Crystals that contain titanium: minimum direct gaps

For 14 crystals that contain titanium, the table gives minimum direct gaps. The values come from LDA calculations that I run in Quantum ESPRESSO 7.5. For the structures, I rely on relaxations done with PBEsol before the present calculations. No calculation goes into the mean atomic mass. The formula fixes it.

```
crystal                minimum direct gap (eV)  mean atomic mass (u)
TiO2 (Pnma)                              3.263                  26.6
TiO2 (P4_12_12)                          3.268                  26.6
HfTi3O8 (C2/m)                           1.937                  37.5
TiSi2O6 (C222)                           4.265                  22.2
SrCaTi2O6 (P4mm)                         2.410                  31.9
TiO2 (P4_2/mnm)                          1.812                  26.6
TiO2 (C2/m)                              2.933                  26.6
TiO2 (rutile)                            1.812                  26.6
HfTiPb2O6 (R3m)                          2.735                  73.7
Rb2Ti2Au2PN3 (Fmm2)                      0.838                  73.4
Cs2TiAg2S4 (P4_2/mcm)                    1.820                  73.1
TiSiC2 (P3m1)                            1.014                  25.0
ZrHfTi2O8 (P422)                         2.986                  41.1
NaLaTi2O6 (Amm2)                         2.112                  35.4
```

The minimum direct gap ranges from 0.838 eV for Rb2Ti2Au2PN3 up to 4.265 eV for TiSi2O6. The mean atomic mass tells you little about the minimum direct gap here. The two show no clear link in this table. HfTiPb2O6 has a minimum direct gap of 2.735 eV and Rb2Ti2Au2PN3 one of 0.838 eV, although their mean atomic mass is almost the same (73.7 u and 73.4 u). This kind of calculation leaves open whether each of these crystals can be made, and a few of them exist only on paper.